## Table of electron affinity, band gap, mean nearest-neighbour distance and ionisation energy for films that contain phosphorus

For 6 films that contain phosphorus I computed the electron affinity, band gap, mean nearest-neighbour distance and ionisation energy using PBE as implemented in Quantum ESPRESSO 7.5. The values are collected below.

```
crystal	crystal structure	film	electron affinity (eV)	band gap (eV)	mean nearest-neighbour distance (Å)	ionisation energy (eV)
BP(110)	zinc blende	16.1 Å	5.1	0.40	1.95	5.5
Al2Ga3As3P2(11-20)	R3m	6.0 Å	4.9	0.41	2.42	5.3
AlGaInP3(11-20)	P3m1	6.0 Å	4.8	0.67	2.39	5.5
Al2In2AsP3(11-20)	–	8 Å, As at the surface	3.9	1.46	2.42	5.4
GaInAsP(11-20)	P3m1	4.1 Å	3.6	1.90	2.40	5.5
GaIn2As2P(11-20)	P3m1	4.2 Å	3.6	1.66	2.48	5.3
```

On the whole, the band gap is smaller where the electron affinity is larger.